### Calculated formation energy and band gap for crystals that contain hydrogen

Below you will find formation energy and band gap of 16 crystals that contain hydrogen. The numbers come from rev-vdW-DF2 calculations run in VASP. The mean atomic mass column is worked out from the formula and is not an output of the calculations.

```
crystal,structure,formation energy (eV/atom),mean atomic mass (u),band gap (eV)
CuBiH4,Cmmm,0.51,46.09,0.0
CoPbH3,Cmcm,0.24,53.83,0.0
LiFeH4,Cmmm,0.06,11.14,0.0
CuAsH4,Cmmm,0.51,23.75,0.0
AlAuH4,Cmmm,0.23,38.00,0.0
BeCdH2F2,Cmmm,-1.24,26.91,3.2
MoSiH4N2,Amm2,0.06,19.51,1.4
SnPbSbH,Amm2,0.28,112.17,0.0
MgAl2H8,P-3m1,-0.07,7.85,4.5
GeH2,P2_12_12_1,0.34,24.88,1.1
AsP2H5O10,P-1,-1.56,16.77,3.9
CuPH4,Cmmm,0.49,16.43,0.0
MgCuSn2H6,Amm2,0.25,33.13,0.0
CuSbH4,Cmmm,0.53,31.56,0.0
MgZnSn2H6,Amm2,0.27,33.32,0.0
MgB2H8,P-3m1,-0.11,4.91,4.7
```

For formation energy, the range runs from -1.56 eV/atom for AsP2H5O10 up to 0.53 eV/atom for CuSbH4. In most cases a larger band gap goes along with a lower formation energy. Compare GeH2 with LiFeH4: GeH2 has the larger band gap, 1.1 eV against 0.0 eV, and still its formation energy is higher, 0.34 eV/atom against 0.06 eV/atom. Averaged over the 5 crystals that contain copper, the formation energy is 0.46 eV/atom. The others average -0.14 eV/atom. The formation energy changes direction along CuPH4 0.49 eV/atom, CuAsH4 0.51 eV/atom, CuSbH4 0.53 eV/atom, CuBiH4 0.51 eV/atom, even though only one element moves down its group.